Using UPET at the PET-MAD-S 1.6 level, we computed the elastic constant C12, volume per atom and maximum zone-centre phonon frequency without LO shift of 10 crystals that contain indium. The table collects these results. The mean atomic mass is included for comparison. It is taken from the formula and does not depend on the calculations.

```
crystal	C12 (GPa)	volume per atom (Å³)	mean atomic mass (u)	max. phonon at Γ, no LO shift (cm⁻¹)
InSi2SbO8 (I-4m2)	59	10.699	35.06	1022.52
AlInB2P4 (R3m)	43	16.958	35.91	747.93
InBTeF4 (F-43m)	41	15.278	47.03	1046.88
Al2In (CdI2 type)	60	19.163	56.26	298.90
NaInBr4 (R-3m)	41	28.868	76.24	246.82
Al2InSb2As (I-4m2)	24	28.821	81.20	337.49
LiIn2Bi (Heusler)	33	26.632	111.39	135.41
GaIn3Sb4 (R3m)	28	33.502	112.65	210.86
AgInTe2 (R3m)	35	34.122	119.47	185.14
InW3 (Fm-3m)	240	16.888	166.58	195.48
```

In most cases, the crystal with the larger volume per atom has the lower elastic constant C12. The tendency does not hold for Al2In and InBTeF4. The volume per atom of Al2In is larger, 19.163 Å³ against 15.278 Å³, but its elastic constant C12, 60 GPa, is higher than that of InBTeF4, 41 GPa.